**Computed electron affinity and mean nearest-neighbour distance in films with (11-20) faces**

This table summarizes calculated values of electron affinity and mean nearest-neighbour distance for 10 films with (11-20) faces. Each value comes from PBEsol, as implemented in GPAW 26.7.0.

| crystal | crystal structure | film | electron affinity (eV) | mean nearest-neighbour distance (Å) |
|---|---|---|---|---|
| SrZrPI(11-20) | R3m | 8.1 Å | 2.30 | 2.71 |
| BiSb(11-20) | R3m | 11.1 Å | 4.32 | 2.91 |
| MgZn2CdS4(11-20) | P3m1 | 7.8 Å | 3.72 | 2.32 |
| CdHgS2(11-20) | R3m | 8.3 Å | 4.64 | 2.47 |
| HgSnN2(11-20) | P3m1 | 5.3 Å | 4.96 | 2.04 |
| ZnSiN2(11-20) | R3m | 4.6 Å | 4.54 | 1.75 |
| Ga2Te3(11-20) | R-3m | 4.1 Å | 4.35 | 2.62 |
| NaYSO(11-20) | P3m1 | 4.2 Å | 2.20 | 2.16 |
| AlInSbAs(11-20) | P3m1 | 4.3 Å | 3.73 | 2.51 |
| ZnSe(11-20) | wurtzite | 4.0 Å | 3.26 | 2.36 |

Of all entries, BiSb(11-20) shows the largest mean nearest-neighbour distance and ZnSiN2(11-20) the smallest. There is no evident connection here between the mean nearest-neighbour distance and the electron affinity.